# Results for films that contain nitrogen: minimum direct gap and ionisation energy

Using SIESTA at the PBE level, we obtain the minimum direct gap and ionisation energy of 9 films that contain nitrogen, listed in the table. We first relax all structures with PBEsol and then run the calculations on them.

```
crystal         crystal structure    film  minimum direct gap (eV)  ionisation energy (eV)
ScInN2(11-20)                R-3m   6.5 Å                     0.42                    4.05
Sc2AlN3(100)               Cmc2_1  16.0 Å                     0.96                    2.30
YSc2InN4(100)               I-4m2  11.6 Å                     1.02                    3.45
YScAlN3(11-20)               P3m1   6.4 Å                     1.69                    3.14
Ga2PN(100)                 Pmn2_1   7.0 Å                     2.07                    5.45
Si3N4(0001)                P6_3/m   5.8 Å                     2.28                    6.07
MgSiN2(100)                Pna2_1  10.6 Å                     2.36                    4.59
ScAlN2(11-20)                P3m1   6.7 Å                     2.40                    4.20
BN(110)               zinc blende   7.6 Å                     3.04                    6.61
```

BN(110) has the largest minimum direct gap in the table (3.04 eV), and ScInN2(11-20) has the smallest minimum direct gap (0.42 eV). Sorting by ionisation energy, we find that the minimum direct gap mostly rises along with it. A comparison of ScInN2(11-20) and YScAlN3(11-20) runs against this tendency. ScInN2(11-20) has the higher ionisation energy of the two (4.05 eV against 3.14 eV), while its minimum direct gap (0.42 eV) is smaller than that of YScAlN3(11-20) (1.69 eV). The mean minimum direct gap is 1.30 eV among the 5 crystals that contain scandium and 2.44 eV among the others.